A comparison of band gap and density across crystals of space group R3m that contain iodine

This table summarises the band gap and density of 12 crystals of space group R3m that contain iodine. The values are not measured but were calculated with r2SCAN in VASP 6.6.1.

```
crystal     band gap (eV)  density (g/cm³)
SrZrPI                0.0            5.061
MgZnIN                0.0            5.600
CaZrPI                0.0            4.678
BaZrPI                0.0            5.439
ZnCdIN                0.0            6.957
NaAsIN                0.5            5.123
CaZnIN                0.7            5.240
RbGeI3                1.0            4.128
TlGeI3                1.1            5.005
Cs2ZrI3Br3            2.3            4.290
RbIO3                 3.2            4.659
CsKICl                4.4            3.190
```

Of the crystals in the table, 3 contain phosphorus. Their mean band gap is 0.0 eV, while that of the remaining crystals is 1.5 eV. Crystals with a larger band gap tend, on the whole, to have a lower density. One departure concerns CaZnIN and CaZrPI. With a band gap of 0.7 eV, CaZnIN exceeds CaZrPI (0.0 eV), while its density, at 5.240 g/cm³, is higher than that of CaZrPI, at 4.678 g/cm³.